Below are the density and mean nearest-neighbour distance of 18 crystals of space group Pmm2. We calculated them with SevenNet-0, using SevenNet. One column is different: the mean atomic mass is taken from the formula, not from the calculations.

```
crystal      density (g/cm³)  mean atomic mass (u)  mean nearest-neighbour distance (Å)
SiC                     3.09                  20.0                                1.835
Si11C                   2.41                  26.7                                2.211
ScAlIn2N4               6.35                  44.7                                2.191
K2Ga2TeSO2              3.60                  51.2                                2.246
Sr2ZrHfO6               6.17                  54.1                                2.193
MnCo2Ni                 8.81                  57.9                                2.455
WMo3C4                 10.25                  65.0                                2.196
TiNbPb2O6               8.06                  65.1                                2.072
BaHf2SnO6               7.97                  70.9                                2.166
Cu6GeSn                 8.72                  71.6                                2.615
TaMoCN                 11.52                  75.7                                2.203
AlGaIn2As4              4.89                  78.3                                2.546
LaTaPb2O6               7.63                  83.0                                2.096
AlBiAsP                 5.17                  85.5                                2.518
Cu4Ag3Pt               10.94                  96.6                                2.655
CuAg2Sn                 9.26                  99.5                                2.870
Fe2CoPt3Rh2            14.48                 120.2                                2.647
CdHgTeSe                6.43                 129.9                                2.760
```

The largest mean nearest-neighbour distance belongs to CuAg2Sn, with 2.870 Å. The smallest mean nearest-neighbour distance belongs to SiC, with 1.835 Å. On the whole, a crystal with a larger mean nearest-neighbour distance also has a higher mean atomic mass. This is a tendency, not a law. K2Ga2TeSO2 is an exception. Its mean nearest-neighbour distance is larger than that of LaTaPb2O6 (2.246 Å against 2.096 Å). Yet its mean atomic mass is lower: 51.2 u against 83.0 u. Si11C and TaMoCN have almost the same mean nearest-neighbour distance: 2.211 Å and 2.203 Å. Their mean atomic mass differs clearly, 26.7 u against 75.7 u.